# Outward shift of the neighbours and maximum shift of a host atom of molybdenum vacancies

Below are 8 molybdenum vacancies with their outward shift of the neighbours and maximum shift of a host atom, each calculated with PET-MAD-S 1.6 using UPET.

```
crystal    crystal structure                                      defect  mean outward shift of neighbours (Å)  max. shift of a host atom (Å)
GaMo2C              P6_3/mmc                Mo vacancy, cell of 31 atoms                                 −0.08                           0.10
MoB4                    Immm                Mo vacancy, cell of 24 atoms                                 −0.07                           0.15
WMoSi4                    P2  Mo vacancy (site 2 of 2), cell of 35 atoms                                 −0.05                           0.08
WMoN2                   P3m1  Mo vacancy (site 1 of 2), cell of 31 atoms                                  0.03                           0.15
W3Mo5N8                   Pm  Mo vacancy (site 4 of 5), cell of 31 atoms                                  0.05                           0.22
MoN                  WC type                Mo vacancy, cell of 35 atoms                                  0.08                           0.11
TiMoN2                 P-6m2                Mo vacancy, cell of 35 atoms                                  0.11                           0.22
Ta2Mo2CN3               P3m1  Mo vacancy (site 1 of 2), cell of 31 atoms                                  0.12                           0.22
```

Outward shift of the neighbours and maximum shift of a host atom mostly rise together here. Compare the Mo vacancy in MoN and the Mo vacancy in MoB4: the outward shift of the neighbours is 0.08 Å against −0.07 Å, the maximum shift of a host atom 0.11 Å against 0.15 Å, so the Mo vacancy in MoN combines a larger outward shift of the neighbours with a maximum shift of a host atom that is smaller.

The 5 crystals that contain nitrogen have a mean outward shift of the neighbours of 0.08 Å, the others one of −0.07 Å. The Mo vacancy in Ta2Mo2CN3 has the largest outward shift of the neighbours in the table (0.12 Å), and the Mo vacancy in GaMo2C has the smallest (−0.08 Å).